The table below lists the maximum gap near the Fermi level and maximum shift of a host atom of 15 point defects in crystals that contain tungsten. All values were calculated with rev-vdW-DF2 in VASP.

\begin{tabular}{lrrrr}
\hline
crystal & crystal structure & defect & max. gap near the Fermi level (eV) & max. shift of a host atom (Å) \\
\hline
WMoTe3S & P3m1 & Mo-on-S antisite, cell of 24 atoms & 0.2 & 0.183 \\
WMoTe3Se & P3m1 & Te vacancy (site 3 of 3), cell of 23 atoms & 0.3 & 0.251 \\
W4Te7Se & Pm & Te vacancy (site 6 of 7), cell of 23 atoms & 0.3 & 0.204 \\
WS2 & P6\_3/mmc & S-on-W antisite, cell of 24 atoms & 0.3 & 0.069 \\
WMoTe2Se2 & P3m1 & W-on-Se antisite (next to 3 W), cell of 24 atoms & 0.4 & 0.213 \\
W3MoTe8 & P-6m2 & Te vacancy (site 3 of 4), cell of 35 atoms & 0.5 & 0.271 \\
WMoTeSe3 & P3m1 & Se-on-Te antisite (next to 3 W), cell of 36 atoms & 0.5 & 0.049 \\
W3MoSe8 & Pmm2 & W-on-Se antisite (site 2 of 4), cell of 24 atoms & 0.5 & 0.160 \\
WMoS4 & P-6m2 & S interstitial, cell of 25 atoms & 0.5 & 1.010 \\
WTe2 & P6\_3/mmc & Li interstitial, −1.5\% biaxial strain in the (0001) plane, cell of 25 atoms & 0.5 & 0.165 \\
WMoTe2SeS & Cm & Mo-on-W antisite (site 2 of 2), cell of 24 atoms & 0.7 & 0.009 \\
W3MoSe6S2 & Cm & Se-on-S antisite (site 2 of 2), cell of 24 atoms & 0.8 & 0.028 \\
WMoSe2S2 & P-6m2 & Se-on-S antisite, cell of 24 atoms & 0.9 & 0.026 \\
WMoSe4 & C2/m & Mo-on-W antisite, cell of 24 atoms & 0.9 & 0.006 \\
W3MoSe3S5 & Pm & S-on-Se antisite (next to 3 W), cell of 24 atoms & 0.9 & 0.035 \\
\hline
\end{tabular}

The maximum shift of a host atom ranges from 0.006 Å for the Mo-on-W antisite in WMoSe4 to 1.010 Å for the S interstitial in WMoS4. In general, the maximum shift of a host atom falls as the maximum gap near the Fermi level rises, though not in every case. The Te vacancy in W3MoTe8 and the S-on-W antisite in WS2 run against this tendency. The Te vacancy in W3MoTe8 has the larger maximum gap near the Fermi level (0.5 eV against 0.3 eV), yet its maximum shift of a host atom is larger (0.271 Å against 0.069 Å). The S interstitial in WMoS4 and the Mo-on-S antisite in WMoTe3S form a second exception. The S interstitial in WMoS4 has the larger maximum gap near the Fermi level of the two, at 0.5 eV against 0.2 eV. Its maximum shift of a host atom, however, is larger than that of the Mo-on-S antisite in WMoTe3S, at 1.010 Å against 0.183 Å. The mean maximum shift of a host atom is 0.098 Å for the 10 crystals that contain selenium. It is 0.340 Å for all other crystals in the table.